The table lists the maximum gap near the Fermi level, outward shift of the neighbours and maximum shift of a host atom of 16 point defects in crystals that contain nitrogen, calculated with PBE in VASP 6.6.1.

| crystal | crystal structure | defect | max. gap near the Fermi level (eV) | mean outward shift of neighbours (Å) | max. shift of a host atom (Å) |
|---|---|---|---|---|---|
| Al4PN3 | Pm | Al vacancy (site 1 of 4), +1.5% biaxial strain in the (001) plane, cell of 31 atoms | 1.33 | 0.24 | 0.56 |
| Ga3NO3 | R-3m | Ga vacancy (next to 6 O), cell of 27 atoms | 1.89 | 0.16 | 0.19 |
| ScAlN2 | R-3m | Al vacancy, cell of 27 atoms | 1.23 | 0.16 | 0.17 |
| Al3Ga2InN6 | Cm | In-on-Ga antisite (site 2 of 2), cell of 36 atoms | 1.95 | 0.15 | 0.16 |
| Sc3AlGa2N6 | C2/m | Sc vacancy (site 2 of 2), cell of 35 atoms | 1.58 | 0.11 | 0.14 |
| Sc6GaIn2N9 | P-31m | N vacancy (site 3 of 3), cell of 35 atoms | 0.40 | 0.11 | 0.11 |
| Y2Sc2AlN5 | Cm | N vacancy (next to 1 Al), cell of 29 atoms | 0.33 | 0.08 | 0.10 |
| Al2GaInN4 | P222_1 | Ga-on-Al antisite (site 2 of 2), cell of 32 atoms | 1.73 | 0.05 | 0.06 |
| Sc2InN3 | P-3m1 | In-on-Sc antisite, cell of 24 atoms | 1.33 | 0.05 | 0.07 |
| Si2GeN4 | R3m | N vacancy (site 3 of 4), cell of 27 atoms | 1.22 | 0.05 | 0.06 |
| ScInN2 | R-3m | In-on-Sc antisite, cell of 28 atoms | 1.65 | 0.05 | 0.05 |
| Sc2AlGaN4 | R3m | Sc-on-Ga antisite, cell of 32 atoms | 0.66 | 0.04 | 0.06 |
| MgGeN2 | R-3m | N vacancy, cell of 27 atoms | 1.31 | 0.03 | 0.06 |
| GaAlN2 | R-3m | N vacancy, cell of 27 atoms | 1.92 | 0.00 | 0.13 |
| Y2ScInN4 | R3m | Sc-on-In antisite, −3.6% biaxial strain in the (0001) plane, cell of 32 atoms | 0.53 | −0.05 | 0.06 |
| Al2GaN3 | Cmc2_1 | Al-on-Ga antisite, cell of 24 atoms | 3.30 | −0.05 | 0.06 |

Of all entries, the Al vacancy in Al4PN3 has the largest maximum shift of a host atom (0.56 Å) and the In-on-Sc antisite in ScInN2 the smallest maximum shift of a host atom (0.05 Å). Compared pair by pair, the crystal whose maximum shift of a host atom is larger usually has the larger outward shift of the neighbours too. The tendency does not hold for the N vacancy in GaAlN2 and the Ga-on-Al antisite in Al2GaInN4. Although the N vacancy in GaAlN2 has a larger maximum shift of a host atom (0.13 Å against 0.06 Å), its outward shift of the neighbours of 0.00 Å is smaller than the 0.05 Å of the Ga-on-Al antisite in Al2GaInN4.